**Sheets that contain selenium: ionisation energy and electron affinity**

The table below lists the ionisation energy and electron affinity of 12 sheets that contain selenium, calculated with WC in GPAW. The structures used here come from an earlier relaxation with PBEsol, not with the method used for these values.

| crystal | ionisation energy (eV) | electron affinity (eV) |
|---|---|---|
| Ge4SeS3 | 4.603 | 3.5 |
| Ge2SeS | 4.538 | 3.5 |
| GeSe | 4.376 | 3.5 |
| WTeSe | 4.738 | 3.3 |
| In2SeS | 6.165 | 4.4 |
| GeSnSe4 | 5.731 | 5.5 |
| CdBiSe2Cl | 5.614 | 4.9 |
| MoTeSe | 5.017 | 3.7 |
| Ga2SeS | 6.015 | 3.8 |
| HfSn2SeS5 | 6.276 | 5.8 |
| Ge4Se3S | 4.460 | 3.5 |
| GaIn2Se3 | 5.651 | 4.0 |

As a rule, a larger electron affinity goes with a higher ionisation energy in this table, with some exceptions. Compare CdBiSe2Cl and Ga2SeS: the electron affinity is larger for CdBiSe2Cl (4.9 eV, against 3.8 eV), but the ionisation energy is lower (5.614 eV, against 6.015 eV).